**Table of crystals of space group P-3m1 that contain tellurium with densities of states near the Fermi level**

We calculated the densities of states near the Fermi level of 8 crystals of space group P-3m1 that contain tellurium. The method was PBEsol. The calculations ran in FLEUR. The crystal structures were relaxed beforehand with PBE. The mean atomic mass is not a result of the calculations. It follows from the formula.

| crystal | DOS within 0.2 eV of the Fermi level (states/eV per atom) | mean atomic mass (u) |
|---|---|---|
| Y2PTe2O | 0.577 | 80.00 |
| Y2PTe2S | 0.951 | 82.67 |
| Cd3TeS2 | 0.190 | 88.16 |
| Y2PTe2Se | 1.165 | 90.49 |
| NbAlTe2 | 0.385 | 93.77 |
| YNbTe2 | 0.521 | 109.25 |
| PdPtTe2 | 0.521 | 139.18 |
| NbBiTe2 | 0.926 | 139.27 |

Sort the crystals by mean atomic mass. The density of states near the Fermi level then follows no clear trend.